A look at Fermi velocities across crystals of three elements

Below you'll find the Fermi velocities of 15 crystals of three elements. Everything was calculated in FLEUR MaX-R8.1 at the PBEsol+SOC level. The structures themselves were relaxed beforehand with PBEsol. The mean atomic mass is fixed by the formula alone and isn't an output of the calculations.

```
crystal  structure  mean atomic mass (u)  mean Fermi velocity (×10⁵ m/s)
TiMoN2      P4/mmm                    43                             5.5
VMoN2       P4/mmm                    44                             4.4
TiVGe2      P4/mmm                    61                             2.4
TiWN2        P-6m2                    65                             2.4
TaNbC2       P-6m2                    74                             3.5
TaMoN2      P4/mmm                    76                             5.9
InAgO       P4/mmm                    80                             6.2
Cu2RuMo     P4/mmm                    81                             3.5
TaNbP2       P-6m2                    84                             3.2
HfVNi2      P4/mmm                    87                             2.5
HfNbNi2     P4/mmm                    97                             3.1
TaAl2W      P4/mmm                   105                             4.4
Zr2NiPt     P4/mmm                   109                             3.9
HfTaNi2     P4/mmm                   119                             3.4
Zr2AgPt     P4/mmm                   121                             3.7
```

As far as this table goes, mean atomic mass and Fermi velocity look unrelated. Take the 4 crystals that contain molybdenum: mean Fermi velocity 4.8 ×10⁵ m/s. The others: mean Fermi velocity 3.5 ×10⁵ m/s.